# Crystals that contain molybdenum: transverse speed of sound and elastic constant C44

Below are transverse speed of sound and elastic constant C44 of 9 crystals that contain molybdenum, calculated with SevenNet-l3i5 using SevenNet 0.13.0. The mean atomic mass is not a calculated result. It follows from the formula.

| crystal | structure | transverse speed of sound (km/s) | mean atomic mass (u) | C44 (GPa) |
|---|---|---|---|---|
| NbMo | CsCl type | 2.127 | 94 | 38 |
| HfCo4Mo | F-43m | 2.591 | 85 | 87 |
| TaMoC2 | P-3m1 | 3.339 | 75 | 122 |
| Ti2RuMo | P4/mmm | 2.475 | 73 | 40 |
| TiCo4Mo | F-43m | 3.282 | 63 | 114 |
| AlFe2Mo | Heusler | 2.619 | 59 | 78 |
| TiAl2Mo3C2 | P3m1 | 3.189 | 52 | 66 |
| TiMo2SiC4 | P3m1 | 2.319 | 39 | 12 |
| SrCaMo2O8 | I-4 | 2.558 | 37 | 25 |

At the top of the range in elastic constant C44 stands TaMoC2 with 122 GPa. At the bottom stands TiMo2SiC4 with 12 GPa. As a rule, the entries with a higher transverse speed of sound are also those with a higher elastic constant C44. TiAl2Mo3C2 and HfCo4Mo go against this: TiAl2Mo3C2 has the higher transverse speed of sound of the two (3.189 km/s against 2.591 km/s), yet its elastic constant C44 is lower, 66 GPa against 87 GPa. HfCo4Mo and SrCaMo2O8 have nearly the same transverse speed of sound, 2.591 km/s and 2.558 km/s, but clearly different elastic constants C44, 87 GPa and 25 GPa.